The values in the table are the density of states near the Fermi level and defect formation energy of 15 point defects in crystals that contain phosphorus, each calculated with PBE in GPAW 26.7.0.

```
crystal     crystal structure                                                                                                  defect  DOS within 0.4 eV of the Fermi level (states/eV per atom)  defect formation energy (eV)
In3Sb2P                  P3m1                                                                      Sb-on-P antisite, cell of 24 atoms                                                        0.1                           0.0
Mg2CdPI2Cl             P4/mmm                                                                            Cl vacancy, cell of 27 atoms                                                        0.1                           2.5
Sr2AgAuP2               P-6m2                                                                            Ag vacancy, cell of 23 atoms                                                        0.1                           0.5
BeGeAsP                    Pm                                                                       Ge interstitial, cell of 33 atoms                                                        0.2                           2.9
LiCu2P2                I4/mmm                                                                     Cu-on-Li antisite, cell of 25 atoms                                                        0.2                           1.9
TaNbAsP                  Imm2                                                                     Ta-on-Nb antisite, cell of 36 atoms                                                        0.2                           0.3
CaAg2P2                I4/mmm                                                                             P vacancy, cell of 24 atoms                                                        0.3                           0.1
AlIn2P3                 P-3m1                                                              P vacancy (next to 6 In), cell of 23 atoms                                                        0.3                          -0.1
Al2AsP                   R-3m                                                                      P-on-Al antisite, cell of 52 atoms                                                        0.3                           1.1
TiWPC                   P-6m2                                                                             C vacancy, cell of 31 atoms                                                        0.4                           1.0
BaPtP                   P2_13                                                                      Pt-on-P antisite, cell of 24 atoms                                                        0.4                           1.4
ZnPt5P                 P4/mmm                                                                       Pt interstitial, cell of 29 atoms                                                        0.5                           3.4
WP                    WC type                                                                             P vacancy, cell of 35 atoms                                                        0.5                           1.8
ZrTiPTe2                    –                                       Te-on-P antisite (next to 4 Ti and 2 Zr), sheet, cell of 20 atoms                                                        0.5                           1.7
Na2Re2AsP                P4mm  Na vacancy (next to 1 As, 4 Na, 4 P and 4 Re), +3% biaxial strain in the (001) plane, cell of 23 atoms                                                        0.6                           0.9
```

Among these crystals, the Pt interstitial in ZnPt5P had the highest defect formation energy, at 3.4 eV, and the P vacancy in AlIn2P3 the lowest, at -0.1 eV. Across these crystals, the density of states near the Fermi level and the defect formation energy appeared to vary independently.